The table below lists the change in volume per atom and distance to the site's neighbours of 12 point defects in crystals that contain gallium, calculated with PET-OMAD-S in UPET.

| crystal | crystal structure | defect | change in volume (%) | mean distance to neighbours (Å) |
|---|---|---|---|---|
| AlGa2P3 | Imm2 | 6.67% S | 0.03 | 2.435 |
| Ga3AlAs4 | Cm | Ge-doped, cell of 32 atoms | 0.01 | 2.462 |
| AlGaInAs3 | P3m1 | 11.1% Zn | -0.13 | 2.464 |
| GaP | R3m | Sn-doped, +1.6% biaxial strain in the (111) plane, cell of 32 atoms | 0.69 | 2.527 |
| AlGa6As5P2 | R3m | 25% Se | 1.82 | 2.538 |
| Ga2SbAs | P-4m2 | 25% Sn | 0.11 | 2.583 |
| GaAlSb2 | P3m1 | 11.1% Zn | -0.32 | 2.605 |
| Li2GaIr | F-43m | Hg-doped, cell of 32 atoms | 1.98 | 2.671 |
| TaGa3 | I4/mmm | Al-doped, cell of 36 atoms | -0.04 | 2.801 |
| Zr2Ga | I4/mcm | 25% Ge | -0.42 | 2.809 |
| Ga2Mo2C | P6_3/mmc | Al-doped, cell of 40 atoms | 0.03 | 2.871 |
| GaInTe2 | P4/mmm | 25% Pb | 2.36 | 3.090 |

In this table, the change in volume per atom and the distance to the site's neighbours showed no clear relation to each other. At the top of the range for distance to the site's neighbours was GaInTe2 with 25% Pb with 3.090 Å. At the bottom was AlGa2P3 with 6.67% S with 2.435 Å. We split the table into the 5 crystals that contain aluminium and the rest. Their mean distances to the site's neighbours were 2.501 Å and 2.765 Å.